The following table holds calculated elastic constant C11, linear thermal expansion coefficient at 300 K and Debye temperature for 9 crystals of space group P2_13. We run all calculations with PET-OMAD-S in UPET 0.3.1.

| crystal | C11 (GPa) | linear thermal expansion at 300 K (×10⁻⁶/K) | elastic Debye temperature (K) |
|---|---|---|---|
| NiBiSe | 159.18 | 12 | 258 |
| GaPt | 254.38 | 13 | 260 |
| PdAsSe | 161.21 | 9 | 272 |
| PdSi | 212.23 | 15 | 294 |
| IrSbSe | 261.75 | 7 | 323 |
| IrSbS | 290.64 | 7 | 361 |
| IrAsSe | 318.67 | 7 | 384 |
| CoSbS | 265.78 | 9 | 448 |
| CoAsS | 324.23 | 8 | 542 |

For elastic constant C11, the values run between 159.18 GPa for NiBiSe and 324.23 GPa for CoAsS. Most crystals that have a higher Debye temperature also show a higher elastic constant C11.

Compare PdAsSe with GaPt: PdAsSe has the higher Debye temperature, 272 K against 260 K, while its elastic constant C11 of 161.21 GPa is lower than the 254.38 GPa of GaPt. The Debye temperature of NiBiSe (258 K) is close to that of GaPt (260 K), while their elastic constants C11 differ clearly: 159.18 GPa against 254.38 GPa.